The table below lists minimum direct gap, ionisation energy and electron affinity for 8 films that contain bismuth, calculated with PBEsol in VASP 6.6.1.

| crystal | crystal structure | film | minimum direct gap (eV) | ionisation energy (eV) | electron affinity (eV) |
|---|---|---|---|---|---|
| CuBiS2(010) | Pnma | 5.8 Å | 0.93 | 5.05 | 4.24 |
| Bi3SbTe3Se3(010) | Cm | 4.2 Å | 1.36 | 4.88 | 3.56 |
| Ba2TaBiO6(010) | C2/m | 9.0 Å | 0.86 | 4.44 | 3.61 |
| Mg3Bi2(11-20) | P-3m1 | 4.7 Å | 0.94 | 4.55 | 3.60 |
| NaBiS2(11-20) | R-3m | 8.1 Å | 1.96 | 4.79 | 2.99 |
| BiPO4(001) | Cmcm | 10.8 Å | 3.88 | 7.29 | 3.42 |
| Ga2BiAs(11-20) | R3m | 8.5 Å | 0.61 | 4.42 | 3.91 |
| La2Zn2BiSbO2(100) | – | 8 Å, Bi at the surface | 0.24 | 2.84 | 2.60 |

A larger minimum direct gap mostly goes together with a higher ionisation energy in this table. NaBiS2(11-20) and CuBiS2(010) do not follow the tendency. The minimum direct gap is 1.96 eV for NaBiS2(11-20) and 0.93 eV for CuBiS2(010), so larger for NaBiS2(11-20), while the ionisation energy of NaBiS2(11-20) (4.79 eV) is lower than that of CuBiS2(010) (5.05 eV).